Here we look at 9 crystals that contain zinc. For each one, SevenNet-l3i5 calculations in SevenNet 0.13.0 gave the mean nearest-neighbour distance and formation energy shown in the table.

\begin{tabular}{lrr}
\hline
crystal & mean nearest-neighbour distance (Å) & formation energy (eV/atom) \\
\hline
ZnCoPdPt (Pmm2) & 2.6619 & -0.2072 \\
MnZn2Cu (P4/mmm) & 2.6362 & -0.0159 \\
Mg3ZnS4 (P4/mmm) & 2.5851 & -1.1840 \\
ZnGeAs2 (Ama2) & 2.4601 & -0.1439 \\
MgZnCdS3 (P3m1) & 2.4291 & -0.9400 \\
Mg5ZnS6 (R3) & 2.4231 & -1.3181 \\
InGaZnO4 (R3m) & 2.0097 & -1.6427 \\
Zn2SiO4 (I4/mmm) & 1.8132 & -1.5878 \\
MgZnSi2GeO8 (Cm) & 1.7255 & -2.2029 \\
\hline
\end{tabular}

There is a clear tendency in the table. Crystals whose mean nearest-neighbour distance is larger usually have a formation energy that is higher. An exception is ZnCoPdPt: its mean nearest-neighbour distance is larger than that of MnZn2Cu (2.6619 Å against 2.6362 Å), yet its formation energy is lower (-0.2072 eV/atom against -0.0159 eV/atom). ZnGeAs2 and Mg5ZnS6 have nearly the same mean nearest-neighbour distance (2.4601 Å and 2.4231 Å), but their formation energy differs clearly: -0.1439 eV/atom against -1.3181 eV/atom.